The following values of mean nearest-neighbour distance, Poisson's ratio, longitudinal speed of sound and Debye temperature were obtained from PBEsol calculations in VASP for 16 crystals of space group P-4m2 that contain oxygen.

| crystal | mean nearest-neighbour distance (Å) | Poisson's ratio | longitudinal speed of sound (km/s) | elastic Debye temperature (K) |
|---|---|---|---|---|
| Al2CO | 1.93 | 0.2531 | 9.54 | 813 |
| MgCuO2 | 1.95 | 0.3496 | 6.22 | 456 |
| MgZnO2 | 1.97 | 0.3557 | 6.66 | 463 |
| Mg2ZnCdO4 | 2.00 | 0.3725 | 5.99 | 387 |
| Zn3CdO4 | 2.00 | 0.3943 | 5.38 | 323 |
| CdCuO2 | 2.02 | 0.3903 | 4.83 | 304 |
| ZnCdO2 | 2.04 | 0.4059 | 4.99 | 279 |
| MgZnCd2O4 | 2.04 | 0.3933 | 5.22 | 307 |
| ZrHfSn2O8 | 2.05 | 0.3871 | 6.05 | 363 |
| ZrNbO4 | 2.06 | 0.3359 | 6.88 | 519 |
| Zn2SO | 2.09 | 0.3481 | 5.54 | 361 |
| Lu2O3 | 2.21 | 0.3265 | 4.56 | 317 |
| CaCdO2 | 2.21 | 0.4085 | 4.59 | 239 |
| Y2O3 | 2.25 | 0.3204 | 6.08 | 420 |
| Gd2O3 | 2.29 | 0.3197 | 4.79 | 327 |
| Cd2SeO | 2.38 | 0.4078 | 3.73 | 180 |

Crystals with a higher Debye temperature tend to have a lower Poisson's ratio. One exception concerns MgZnO2 and Gd2O3. The Debye temperature is higher for MgZnO2 (463 K) than for Gd2O3 (327 K), while the Poisson's ratio of MgZnO2, at 0.3557, is higher than that of Gd2O3, at 0.3197. The 7 crystals that contain cadmium have a mean Poisson's ratio of 0.3961, while the others have a mean of 0.3329. Calculations of this sort leave open whether all these crystals can be made. Some of them have so far existed only on paper.